Calculated bulk modulus and density of states near the Fermi level of crystals that contain iridium

Calculations with PBE in SIESTA 5.4.2 yield the bulk modulus and density of states near the Fermi level of the 8 crystals that contain iridium in the table.

| crystal | structure | bulk modulus (GPa) | DOS within 0.2 eV of the Fermi level (states/eV per atom) |
|---|---|---|---|
| ZrIr3 | Cu3Au type | 280.16 | 0.715 |
| Ir3Si | Cu3Au type | 301.92 | 0.979 |
| NiIr2Si6 | Immm | 172.49 | 0.251 |
| HfIr3 | Cu3Au type | 288.48 | 0.722 |
| ScIr3 | Cu3Au type | 245.96 | 1.056 |
| La2Ir2I | P6_3/mmc | 60.67 | 0.704 |
| Ir2Sb | antifluorite | 205.35 | 0.348 |
| PtIr3 | Cu3Au type | 313.62 | 1.333 |

On the whole, the bulk modulus rises with the density of states near the Fermi level, though not in every case. The tendency does not hold for ScIr3 and HfIr3: the density of states near the Fermi level of ScIr3 is higher (1.056 states/eV per atom against 0.722 states/eV per atom), but its bulk modulus, 245.96 GPa, is lower than that of HfIr3, 288.48 GPa. At the extremes of bulk modulus stand PtIr3 with 313.62 GPa and La2Ir2I with 60.67 GPa.